The table below lists the volumes per atom of 17 crystals that contain gallium, calculated with PBEsol in VASP 6.6.1. The mean atomic mass requires no calculation of the crystal, as it is fixed by the chemical formula.

| crystal | structure | volume per atom (Å³) | mean atomic mass (u) |
|---|---|---|---|
| Ga2Si2O7 | C2/m | 10.41 | 28.0 |
| Ti2GaCuO6 | R3 | 10.06 | 32.5 |
| YSc2AlGaN5 | Cm | 11.06 | 34.6 |
| AlGa2AsN4 | P-4m2 | 12.09 | 37.2 |
| YGa3N4 | P3m1 | 12.86 | 44.3 |
| Y4Sc2GaInN8 | Cm | 12.82 | 46.4 |
| Ga3SbN4 | P3m1 | 12.76 | 48.4 |
| GaAgSnS4 | I-4 | 23.23 | 60.6 |
| Al2Ga3Sb3N2 | Imm2 | 20.12 | 65.6 |
| AlGaSe3 | R3c | 20.79 | 66.7 |
| Ga4As3P | I-42m | 21.99 | 66.8 |
| ScAlGaInSe6 | R3 | 22.65 | 73.0 |
| Al2GaInSbAs3 | Amm2 | 25.61 | 73.1 |
| Ga4SbAs3 | Cm | 24.11 | 78.2 |
| ZnGaAgSe3 | Cm | 23.71 | 80.0 |
| GaIn5BiP5 | Pmm2 | 26.24 | 84.0 |
| LaGa5Ir | P4/mmm | 19.03 | 97.1 |

A higher mean atomic mass mostly goes together with a larger volume per atom in this table. Not every pair follows the trend, however. LaGa5Ir has a higher mean atomic mass than GaAgSnS4, with 97.1 u compared with 60.6 u, but its volume per atom of 19.03 Å³ is smaller than the 23.23 Å³ of GaAgSnS4.